# Density of states near the Fermi level, work function, mean nearest-neighbour distance and surface energy for films with (0001) faces that contain titanium

The density of states near the Fermi level, work function, mean nearest-neighbour distance and surface energy of 7 films with (0001) faces that contain titanium in this table come from PBEsol calculations in GPAW.

```
crystal,crystal structure,film,DOS within 0.2 eV of the Fermi level (states/eV per atom),work function (eV),mean nearest-neighbour distance (Å),surface energy (J/m²)
Ti2O3(0001),R-3c,6.9 Å,1.208,3.130,1.91,1.9
TiTa2(0001),P-3m1,8.5 Å,1.671,3.722,2.66,2.9
Ti3In(0001),P6_3/mmc,9.5 Å,1.676,4.325,2.78,1.9
ZrTi3(0001),P6_3/mmc,9.4 Å,1.605,4.407,2.77,2.0
HfTi3(0001),P6_3/mmc,7.0 Å,1.903,4.454,2.81,2.1
Ti(0001),hcp,7.0 Å,2.077,4.550,2.77,2.2
Ti3N2(0001),R-3c,7.2 Å,0.881,4.674,1.98,3.2
```

The largest mean nearest-neighbour distance belongs to HfTi3(0001) (2.81 Å), the smallest to Ti2O3(0001) (1.91 Å). Crystals with a larger mean nearest-neighbour distance mostly have a higher density of states near the Fermi level as well. The trend fails for Ti3In(0001) against Ti(0001). Mean nearest-neighbour distance: 2.78 Å and 2.77 Å. Density of states near the Fermi level: 1.676 states/eV per atom and 2.077 states/eV per atom. So Ti3In(0001) has the larger mean nearest-neighbour distance, yet its density of states near the Fermi level is lower.